### Table of electronic permittivity and bulk modulus for crystals with the half-Heusler structure

This table collects calculated electronic permittivity and bulk modulus for 10 crystals with the half-Heusler structure. All values come from PBEsol calculations carried out in VASP 6.6.1.

| crystal | electronic relative permittivity | bulk modulus (GPa) |
|---|---|---|
| NbRuBi | 24.96 | 167.66 |
| NbRuAs | 22.27 | 203.00 |
| HfCoBi | 19.76 | 138.73 |
| TiRhAs | 18.57 | 173.31 |
| ZrCoSb | 18.21 | 149.79 |
| ZrPtGe | 17.24 | 159.41 |
| LiAlC | 7.33 | 133.98 |
| NaSrSb | 6.80 | 26.11 |
| CsRbO | 4.06 | 26.45 |
| CsKS | 3.42 | 17.18 |

At one end of the range stands NbRuAs, with a bulk modulus of 203.00 GPa. At the other stands CsKS, with 17.18 GPa. On the whole, the bulk modulus is higher where the electronic permittivity is higher. The tendency does not hold for HfCoBi and ZrPtGe. With an electronic permittivity of 19.76, HfCoBi exceeds ZrPtGe (17.24), while its bulk modulus of 138.73 GPa is lower than the 159.41 GPa of ZrPtGe.